We calculated the mean nearest-neighbour distance, density and lattice parameter c of 7 crystals of the CdI2 type that contain tellurium with PET-OMAD-S, using UPET 0.3.1. The results are given in the table.

| crystal | mean nearest-neighbour distance (Å) | density (g/cm³) | c (Å) |
|---|---|---|---|
| NbTe2 | 2.788 | 7.513 | 6.618 |
| HfTe2 | 2.865 | 8.283 | 6.659 |
| SnTe2 | 3.023 | 6.929 | 5.689 |
| ZrTe2 | 2.880 | 6.707 | 6.598 |
| RhTe2 | 2.644 | 8.512 | 5.218 |
| PtTe2 | 2.702 | 10.189 | 5.180 |
| PdTe2 | 2.712 | 8.426 | 4.916 |

The density ranges from 6.707 g/cm³ for ZrTe2 to 10.189 g/cm³ for PtTe2. Crystals with a higher density mostly have a smaller mean nearest-neighbour distance. Compare HfTe2 and NbTe2. The density is 8.283 g/cm³ for HfTe2 and 7.513 g/cm³ for NbTe2. The mean nearest-neighbour distance of HfTe2, 2.865 Å, is nevertheless larger than that of NbTe2, 2.788 Å.